Crystals of three elements: calculated band gap and maximum atomic spin moment

Using HSE06@PBE as implemented in GPAW, we computed the band gap and maximum atomic spin moment of 6 crystals of three elements. The table below summarizes these values. The crystal structures used here had been relaxed beforehand with a different method, r2SCAN. The mean atomic mass is included for reference and is obtained from the formula alone, not from the calculations.

```
crystal  structure  mean atomic mass (u)  band gap (eV)  max. spin moment of an atom (μB)
K3MoI6       Fm-3m                    97            2.8                             2.332
K2ReBr6      Fm-3m                    83            2.4                             2.195
K3MoBr6      Fm-3m                    69            3.3                             2.345
Rb4MoS4      P-43m                    63            1.4                             1.349
K3MoCl6      Fm-3m                    43            3.4                             2.336
K3MoF6       Fm-3m                    33            3.1                             2.457
```

There is a broad tendency for the maximum atomic spin moment to be larger in crystals whose band gap is larger. Compare K3MoCl6 with K3MoF6. The band gap is larger for K3MoCl6 (3.4 eV against 3.1 eV), but the maximum atomic spin moment of K3MoCl6 is smaller (2.336 μB against 2.457 μB). Among these crystals, K3MoF6 has the largest maximum atomic spin moment at 2.457 μB, while Rb4MoS4 has the smallest at 1.349 μB. Along K3MoF6 2.457 μB, K3MoCl6 2.336 μB, K3MoBr6 2.345 μB, K3MoI6 2.332 μB, in which only one element changes down its group, the maximum atomic spin moment follows no steady trend.